The calculations used PBE as implemented in VASP. They were carried out for 7 crystals that contain silicon. The table gives the resulting effective electron mass, effective hole mass and mean nearest-neighbour distance.

| crystal | structure | electron mass (mₑ) | hole mass (mₑ) | mean nearest-neighbour distance (Å) |
|---|---|---|---|---|
| Si9Ge5 | R3m | 0.27 | 0.2 | 2.40 |
| Zn4SiGe2SnN8 | P1 | 0.18 | 0.5 | 1.90 |
| SiSn3C4 | P-43m | 2.33 | 0.5 | 2.03 |
| ZrSi7C8 | R3m | 0.86 | 0.9 | 1.92 |
| LiSiNO | Pca2_1 | 0.50 | 2.2 | 1.73 |
| LiSiBO4 | I-4 | 0.57 | 2.3 | 1.58 |
| Zr2HfSiO8 | I-4m2 | 1.23 | 7.1 | 1.85 |

No crystal in the table exceeds the mean nearest-neighbour distance of Si9Ge5, which is 2.40 Å. None falls below that of LiSiBO4, which is 1.58 Å. The table shows a tendency. A larger mean nearest-neighbour distance usually comes with a smaller effective hole mass. Compare ZrSi7C8 with Zn4SiGe2SnN8. ZrSi7C8 has the larger mean nearest-neighbour distance of the two, 1.92 Å against 1.90 Å. Its effective hole mass is still larger, 0.9 mₑ against 0.5 mₑ. This pair is an exception.